Longitudinal speed of sound, Young's modulus, elastic constant C11 and Debye temperature across crystals that contain rhodium

Below are 15 crystals that contain rhodium. For each one, the table shows the longitudinal speed of sound, Young's modulus, elastic constant C11 and Debye temperature that come out of our SevenNet-0 calculations in SevenNet 0.13.0.

```
crystal	longitudinal speed of sound (km/s)	Young's modulus (GPa)	C11 (GPa)	elastic Debye temperature (K)
Co2RhIr (R-3m)	5.0	177.4	385	313.86
LaLuRh6B4 (P6/mmm)	5.4	177.1	288	360.21
NbRh6Mo (P-6m2)	5.3	156.8	316	305.65
CuRh (WC type)	5.1	153.5	286	329.27
RhW (WC type)	4.9	142.9	342	244.68
NbCo3Rh3W (P-4m2)	4.9	138.6	246	291.38
HfRhSi (P-62m)	4.7	120.4	231	268.40
ThRh3 (Cu3Au type)	4.2	109.9	228	228.02
InRh (CsCl type)	4.4	106.3	186	248.44
Al2NiRh (P4/mmm)	5.7	97.1	195	320.91
RhTe (NiAs type)	4.0	65.9	138	195.20
LiYRhSb (F-43m)	4.4	61.9	122	223.15
ThAlRh (P-62m)	3.9	48.5	133	163.07
KInRh (half-Heusler)	3.5	47.0	81	204.17
AlAgRhRu (F-43m)	4.4	36.1	175	158.05
```

- The elastic constant C11 runs from 81 GPa for KInRh up to 385 GPa for Co2RhIr.
- The table shows a clear tendency. Crystals whose elastic constant C11 is higher mostly have a Young's modulus that is higher too.
- Not every pair follows it. AlAgRhRu has an elastic constant C11 of 175 GPa and LiYRhSb one of 122 GPa, but the Young's modulus of AlAgRhRu is 36.1 GPa, which is lower than the 61.9 GPa of LiYRhSb.